## Results for films that contain silicon: mean nearest-neighbour distance, band gap, surface energy and work function

We calculated mean nearest-neighbour distance, band gap, surface energy and work function for 8 films that contain silicon. The method was r2SCAN+D3(BJ)-ATM and the program was the unnamed code. The results are collected in the table below.

```
crystal,crystal structure,film,mean nearest-neighbour distance (Å),band gap (eV),surface energy (J/m²),work function (eV)
RuSi(001),P2_13,16.6 Å,2.383,0.00,2.5,4.7
WSiGe(110),I4mm,13.9 Å,2.557,0.00,2.4,4.3
NbSiAs(100),P4/nmm,10.4 Å,2.572,0.00,2.2,4.5
TiWSi2Ge2(110),F222,4.1 Å,2.463,0.00,2.0,4.2
ThCu2Si2(100),I4/mmm,8.2 Å,2.487,0.00,1.9,4.1
HfTiSi3Ge(100),C2,8.6 Å,2.522,0.00,1.9,4.1
Ti3MoSi2C6(100),C2,9.7 Å,1.897,0.00,1.7,3.9
ThGaSi(100),I-4m2,4.2 Å,2.620,0.00,1.4,3.6
```

The surface energy and the mean nearest-neighbour distance show no clear relation in this table. ThGaSi(100) has the largest mean nearest-neighbour distance in the table, 2.620 Å. At the other end, Ti3MoSi2C6(100) has the smallest mean nearest-neighbour distance, 1.897 Å.